This screening covered 18 crystals of space group Pm. Their longitudinal speed of sound, shear modulus and density were computed with PET-MAD-S 1.6 in UPET 0.3.1 and are collected in the table.

```
crystal,longitudinal speed of sound (km/s),shear modulus (GPa),density (g/cm³)
Mg4TeSeS2,4.929,16.97,2.9
Si10GeSn,6.938,49.71,3.1
MgZnCd2TeS3,4.233,17.65,4.4
GaIn3P4,4.980,34.77,4.6
AlIn4SbAsP3,4.508,28.26,4.8
Si3GeSn2N8,7.233,75.44,4.8
Zn3Cd3Te4SeS,3.575,18.73,5.5
Ga3InSb4,3.868,27.48,5.5
Si8Ge6SnPb5,4.129,29.28,5.6
TiVSiGe,5.854,48.60,5.8
Cd3Sn2PbS6,3.698,23.85,5.9
Cd2Hg2TeSeS2,3.213,13.53,6.4
GaIn3N4,5.892,64.29,6.8
Zr5HfN4,5.908,94.66,7.8
Pd4Si3Ge,5.245,60.37,8.0
InCuAgSn,3.123,12.11,8.3
Pd4SiGe3,4.702,51.55,8.8
ZrHfTaSi,4.316,46.53,10.4
```

The density ranges from 2.9 g/cm³ for Mg4TeSeS2 to 10.4 g/cm³ for ZrHfTaSi. Across the table, the shear modulus does not follow the density in any obvious way.